The table lists the electron affinity, ionisation energy and band gap of 10 films with (001) faces, calculated with PBE in GPAW.

| crystal | crystal structure | film | electron affinity (eV) | ionisation energy (eV) | band gap (eV) |
|---|---|---|---|---|---|
| ZrGeO4(001) | I4_1/a | 10.7 Å | 3.9 | 7.498 | 3.6 |
| ScAlO3(001) | C2/m | 6.4 Å | 2.3 | 6.250 | 3.9 |
| MgC2(001) | I4/mmm | 11.3 Å | 4.4 | 6.766 | 2.4 |
| Si(001) | C2/m | 17.4 Å, H-capped | 4.1 | 4.877 | 0.8 |
| Rb2K3F5(001) | – | 14 Å, Rb at the surface | 0.7 | 5.410 | 4.7 |
| KF(001) | – | 14 Å, K at the surface | 0.8 | 5.981 | 5.2 |
| CaC2(001) | Cmcm | 9.5 Å | 2.0 | 2.173 | 0.2 |
| Ba2PbO4(001) | I4/mmm | 20.1 Å | 2.8 | 3.992 | 1.2 |
| LiCl(001) | rock salt | 15.4 Å | 1.2 | 7.093 | 5.9 |
| CdAs(001) | Pbca | 12.2 Å | 4.1 | 4.489 | 0.4 |

- Of all entries, LiCl(001) has the largest band gap, at 5.9 eV, and CaC2(001) the smallest, at 0.2 eV.
- Broadly, a higher ionisation energy goes with a larger band gap in this set.
- Compare ZrGeO4(001) and KF(001): ZrGeO4(001) has the higher ionisation energy, 7.498 eV against 5.981 eV, yet its band gap of 3.6 eV is smaller than the 5.2 eV found for KF(001).
- Another exception is MgC2(001). Compared with Rb2K3F5(001), it has a higher ionisation energy, 6.766 eV against 5.410 eV, yet a band gap that is smaller, 2.4 eV against 4.7 eV.